The table below lists 16 crystals of three elements together with their volume per atom and elastic constant C11, all of which were calculated with PET-OMAD-S in UPET 0.3.1.

```
crystal                    volume per atom (Å³)  C11 (GPa)
MoSiN2 (P4/mmm)                             9.6      394.1
TiTaN2 (P-3m1)                             10.1      468.6
ScAsO4 (I4_1/amd)                          11.7      240.8
SbAsO4 (I4_1/a)                            12.2      175.2
Ga7AsN6 (R3m)                              12.6      236.7
BaSiF6 (R-3m)                              13.0       96.7
TiNbIr6 (P-6m2)                            14.4      549.5
LiPd2Pb (Heusler)                          16.3       91.9
Li2InAg (Heusler)                          16.3       47.7
NbPbC2 (P-3m1)                             16.7      186.9
SrCu2Si2 (I4/mmm)                          16.8      169.9
Al5B2P7 (R3m)                              17.9      154.6
CaMg14Ta (P-6m2)                           22.4       67.4
Si3Ge9Sn4 (P3m1)                           25.0      100.4
Ga4In3As7 (R3m)                            25.1      102.4
RbSnI3 (cubic perovskite)                  45.6       41.5
```

- TiNbIr6 stands out with an elastic constant C11 of 549.5 GPa, the highest in the table, while the elastic constant C11 of RbSnI3, at 41.5 GPa, is the lowest.
- The table suggests that the volume per atom runs against the elastic constant C11, so that a higher elastic constant C11 generally goes along with a smaller volume per atom.
- A counterexample is provided by Ga4In3As7, whose elastic constant C11 of 102.4 GPa is higher than the 47.7 GPa of Li2InAg, while its volume per atom (25.1 Å³) is nevertheless larger than the 16.3 Å³ of Li2InAg.
- Likewise, NbPbC2 has a higher elastic constant C11 than BaSiF6, at 186.9 GPa compared with 96.7 GPa, and yet the volume per atom of NbPbC2 (16.7 Å³) is larger than that of BaSiF6 (13.0 Å³).
- Among the crystals in the table, 3 contain nitrogen. Their mean elastic constant C11 is 366.5 GPa, whereas the mean for the others is 155.8 GPa.